## Crystals of space group P3m1 and their calculated elastic constant C33, Poisson's ratio and elastic constant C44

In this exercise we examine 17 crystals of space group P3m1. The table reports their elastic constant C33, Poisson's ratio and elastic constant C44, each calculated with PBE as implemented in the unnamed plane-wave code.

| crystal | C33 (GPa) | Poisson's ratio | C44 (GPa) |
|---|---|---|---|
| ZrSiC2 | 322 | 0.4050 | 2.86 |
| KTlSnF6 | 31 | 0.3733 | 3.10 |
| Cd2TeS | 72 | 0.3507 | 11.60 |
| Mg6TeSe5 | 65 | 0.3425 | 13.54 |
| ZnHgO2 | 208 | 0.4000 | 13.82 |
| HfSiC2 | 335 | 0.3661 | 15.11 |
| LaY | 67 | 0.2404 | 18.81 |
| Be2CdHgS4 | 166 | 0.3102 | 25.75 |
| In2PN | 154 | 0.3189 | 27.34 |
| AlInAsP | 132 | 0.2735 | 27.61 |
| CaTiTeO2 | 130 | 0.3430 | 42.29 |
| Ga2PN | 235 | 0.2721 | 50.91 |
| Al2PN | 242 | 0.2775 | 51.75 |
| ScGaN2 | 196 | 0.3227 | 53.29 |
| Si5C | 257 | 0.2384 | 61.39 |
| AlBN2 | 656 | 0.2553 | 115.95 |
| SiC7 | 972 | 0.1243 | 285.33 |

The highest elastic constant C44 in the table belongs to SiC7 (285.33 GPa), the lowest to ZrSiC2 (2.86 GPa). In most cases, the crystals whose Poisson's ratio is higher are those whose elastic constant C44 is lower. One exception is ScGaN2. Its Poisson's ratio of 0.3227 exceeds the 0.2404 of LaY, while its elastic constant C44, at 53.29 GPa, is higher than that of LaY, at 18.81 GPa.

It should be borne in mind that calculations of this kind do not show whether all of these crystals can be made. Some of them exist only on paper.